The densities of states near the Fermi level given below for 13 crystals that contain silicon were obtained from LAK calculations performed with VASP. Prior to these calculations, the geometries were optimised with PBEsol. We note that the mean atomic mass follows from the composition and was not computed.

| crystal | DOS within 0.2 eV of the Fermi level (states/eV per atom) | mean atomic mass (u) |
|---|---|---|
| SiSnPb (C2/m) | 0.33 | 118.00 |
| WSiGe (I4mm) | 0.08 | 94.85 |
| HfAgSi2 (P4/nmm) | 0.35 | 85.63 |
| SiSn (P3m1) | 0.13 | 73.40 |
| TiTaSi2Ge2 (C2) | 0.26 | 71.71 |
| LaNi2Si3 (P6/mmm) | 0.46 | 56.76 |
| AgSiB (P6_3/mmc) | 0.14 | 48.92 |
| NiSi (P2_13) | 0.31 | 43.39 |
| NbAlSiC (P-3m1) | 0.38 | 40.00 |
| Si2GeC (Cm) | 0.06 | 35.20 |
| Si2GeC2 (R3m) | 0.12 | 30.56 |
| Si5GeC2 (Cm) | 0.17 | 29.63 |
| SiC (Cm) | 0.16 | 20.05 |

The density of states near the Fermi level ranges from 0.06 states/eV per atom for Si2GeC to 0.46 states/eV per atom for LaNi2Si3. No clear relation between the density of states near the Fermi level and the mean atomic mass is apparent in this table. Averaged over the 5 crystals that contain germanium, the density of states near the Fermi level is 0.14 states/eV per atom. For the other crystals the average is 0.28 states/eV per atom.